## Table of density, elastic constant C33 and shear modulus for crystals of space group R3m

The table below holds density, elastic constant C33 and shear modulus for 9 crystals of space group R3m. All values were calculated with LDA using VASP. LDA usually gives volumes slightly smaller than measured, and so densities slightly too high.

| crystal | density (g/cm³) | C33 (GPa) | shear modulus (GPa) |
|---|---|---|---|
| AlBP2 | 2.7 | 291.48 | 73.9 |
| GeS | 4.6 | 67.97 | 42.2 |
| Sn4SeS7 | 4.7 | 93.63 | 27.8 |
| ZnCdSeS | 5.3 | 118.53 | 23.4 |
| Zn3CdSe3S | 5.4 | 120.72 | 26.5 |
| ScZnInO4 | 5.6 | 241.35 | 56.0 |
| ZnCdTe2 | 6.0 | 88.10 | 19.2 |
| CdHgSeS | 6.8 | 94.87 | 15.7 |
| CdPbTeSe | 8.1 | 81.74 | 23.5 |

Crystals with a higher density mostly have a lower shear modulus. Exception: ScZnInO4 has the higher density (5.6 g/cm³ vs 4.7 g/cm³ for Sn4SeS7), but its shear modulus is higher (56.0 GPa vs 27.8 GPa). Another exception: the density of CdPbTeSe is higher than that of ZnCdTe2 (8.1 g/cm³ vs. 6.0 g/cm³), yet the shear modulus of CdPbTeSe is higher (23.5 GPa vs. 19.2 GPa). 5 crystals contain cadmium. Their mean density is 6.3 g/cm³, against 4.4 g/cm³ for the rest. Of all entries, CdPbTeSe has the highest density and AlBP2 the lowest (8.1 g/cm³ and 2.7 g/cm³).